Table of minimum direct gap, effective hole mass and effective electron mass for crystals of three elements

This table contains 11 crystals of three elements with their minimum direct gap, effective hole mass and effective electron mass, calculated with PBEsol in CP2K 2026.2. Structure relaxation was carried out with PBE prior to the calculations reported here. Unlike the other columns, mean atomic mass does not come from the calculations but from the formula.

| crystal | mean atomic mass (u) | minimum direct gap (eV) | hole mass (mₑ) | electron mass (mₑ) |
|---|---|---|---|---|
| MgSiO3 (R3c) | 20.08 | 4.8 | 1.733 | 0.40 |
| ZrSiO4 (C2) | 30.55 | 4.7 | 1.514 | 1.24 |
| LaLuO3 (Pnma) | 72.38 | 4.4 | 1.033 | 0.41 |
| Si2GeN4 (Pm) | 26.40 | 3.6 | 1.107 | 0.41 |
| LaScO3 (P3m1) | 46.37 | 3.6 | 1.759 | 0.93 |
| HfPbO3 (I4/m) | 86.74 | 2.3 | 1.218 | 0.38 |
| Al2AsP (C2) | 39.96 | 1.4 | 0.277 | 0.33 |
| Al6GaAs7 (R3m) | 54.00 | 1.1 | 0.199 | 0.09 |
| MgMn2Se3 (Cmcm) | 61.85 | 0.7 | 0.305 | 0.70 |
| TlAu7O4 (C2/m) | 137.26 | 0.6 | 0.383 | 0.86 |
| Cd6Te5Se (P31m) | 115.95 | 0.4 | 0.122 | 0.04 |

The largest minimum direct gap in the table is that of MgSiO3 (4.8 eV), the smallest that of Cd6Te5Se (0.4 eV). A larger effective hole mass mostly goes with a larger minimum direct gap. LaScO3 and ZrSiO4 do not follow this tendency. The effective hole mass of LaScO3 is larger (1.759 mₑ vs. 1.514 mₑ), yet its minimum direct gap is smaller than that of ZrSiO4 (3.6 eV vs. 4.7 eV). Likewise, HfPbO3 (effective hole mass 1.218 mₑ, minimum direct gap 2.3 eV) and LaLuO3 (effective hole mass 1.033 mₑ, minimum direct gap 4.4 eV) do not follow the tendency: HfPbO3 has the larger effective hole mass, but its minimum direct gap is smaller. For the 3 entries that contain silicon, the mean minimum direct gap is 4.4 eV. It is 1.8 eV for all other entries.